## Data set: crystals that contain fluorine and their maximum atomic spin moment, volume per atom, band gap and density

This exercise uses calculated data for 7 crystals that contain fluorine. The table gives maximum atomic spin moment, volume per atom, band gap and density, obtained with PBE+U in GPAW.

| crystal | max. spin moment of an atom (μB) | volume per atom (Å³) | band gap (eV) | density (g/cm³) |
|---|---|---|---|---|
| KNaVF6 (F-43m) | 1.12 | 16.3 | 0.00 | 2.57 |
| Cs2NaCrF6 (Fm-3m) | 2.83 | 17.4 | 4.96 | 4.35 |
| RbKVF6 (F-43m) | 1.11 | 21.5 | 0.00 | 2.48 |
| MnClF (half-Heusler) | 4.57 | 16.9 | 3.52 | 3.58 |
| ZrVF6 (Fm-3m) | 2.65 | 17.7 | 3.13 | 3.01 |
| CdCoF4 (Cmmm) | 2.72 | 14.0 | 2.09 | 4.88 |
| CuClF (half-Heusler) | 0.47 | 14.9 | 0.00 | 4.37 |

The density and the volume per atom are roughly opposed here. A higher density generally comes with a smaller volume per atom. Cs2NaCrF6 and KNaVF6 run against this tendency. Although Cs2NaCrF6 has the higher density (4.35 g/cm³, compared with 2.57 g/cm³ for KNaVF6), its volume per atom of 17.4 Å³ is larger than the 16.3 Å³ of KNaVF6. Cs2NaCrF6 has the larger volume per atom. Even so, Cs2NaCrF6 is denser than KNaVF6. The reason is that its atoms are heavier on average, 45.48 u against 25.22 u. Density is mean atomic mass divided by volume per atom, and here the mass wins.